For 13 films with (11-20) faces, I calculated the band gap, electron affinity and ionisation energy with PBE0@PBE as implemented in GPAW 26.7.0. The results are collected in the following table. Before these calculations, I relaxed all structures with PBE.

```
crystal         crystal structure             film  band gap (eV)  electron affinity (eV)  ionisation energy (eV)
GeTe(11-20)                   R3m           12.7 Å           1.62                   3.698                     5.3
ZnCdSe2(11-20)               P3m1            8.4 Å           3.24                   3.624                     6.9
ZnCdSeS(11-20)               P3m1            8.2 Å           3.52                   3.548                     7.1
GaInP2(11-20)                 R3m            8.1 Å           2.72                   3.328                     6.0
MgPbSeS(11-20)                R3m            6.1 Å           2.10                   3.261                     5.4
Ga2AsP(11-20)                 R3m            4.0 Å           3.16                   3.030                     6.2
SnPbSeS(11-20)                R3m            8.5 Å           2.19                   3.002                     5.2
MgZnSe2(11-20)               P3m1            4.1 Å           4.55                   2.777                     7.3
NaYS2(11-20)                 R-3m            6.0 Å           3.64                   1.954                     5.6
SiC(11-20)               wurtzite  7.7 Å, H-capped           4.74                   1.404                     6.1
Sr2NF(11-20)                 R-3m            7.6 Å           2.10                   1.375                     3.5
Cs2O(11-20)                  R-3m           10.7 Å           2.51                   1.079                     3.6
LaLuO3(11-20)                P3m1            7.5 Å           5.08                   0.810                     5.9
```

The ionisation energy ranges from 3.5 eV for Sr2NF(11-20) to 7.3 eV for MgZnSe2(11-20). Looking at the band gaps and ionisation energies together, a larger band gap is mostly accompanied by a higher ionisation energy. The tendency does not hold for LaLuO3(11-20) and ZnCdSe2(11-20). The band gap of LaLuO3(11-20) is larger (5.08 eV, against 3.24 eV for ZnCdSe2(11-20)). Its ionisation energy is lower (5.9 eV, against 6.9 eV). I find a mean ionisation energy of 7.1 eV for the 3 crystals that contain zinc, and 5.3 eV for the rest.